# Minimum direct gap, effective hole mass and effective electron mass of crystals with the half-Heusler structure

This table contains 13 crystals with the half-Heusler structure. Their minimum direct gap, effective hole mass and effective electron mass were not taken from experiment but calculated with LDA in FLEUR MaX-R8.1. The crystal structures used here had been relaxed beforehand with PBEsol.

```
crystal  minimum direct gap (eV)  hole mass (mₑ)  electron mass (mₑ)
VCoSi                       0.95             0.6                 0.3
HfNiSi                      1.06             0.7                 0.6
LuNiP                       1.18             0.2                 0.6
ZrPdGe                      1.22             0.5                 0.7
TiNiGe                      1.35             0.9                 0.9
TiPdGe                      1.51             0.8                 1.2
TaFeSb                      1.52             0.9                 0.3
ZrCoBi                      1.73             1.2                 1.6
ZrCoSb                      1.77             1.2                 1.7
ZrPtGe                      1.86             0.4                 1.1
ZrCoAs                      1.96             1.2                 2.3
ZrCoP                       2.01             1.2                 2.5
HfPtSi                      2.09             0.4                 1.1
```

For most crystals in the table, a larger effective electron mass is accompanied by a larger minimum direct gap. One deviation is found for ZrCoSb and HfPtSi. The effective electron mass is 1.7 mₑ for ZrCoSb and 1.1 mₑ for HfPtSi, while the minimum direct gap is 1.77 eV and 2.09 eV, so the minimum direct gap of ZrCoSb is smaller despite its larger effective electron mass. The largest minimum direct gap in the table is found for HfPtSi (2.09 eV), the smallest for VCoSi (0.95 eV). Of the crystals listed, 3 contain nickel. Their mean minimum direct gap is 1.20 eV, against 1.66 eV for the remaining entries.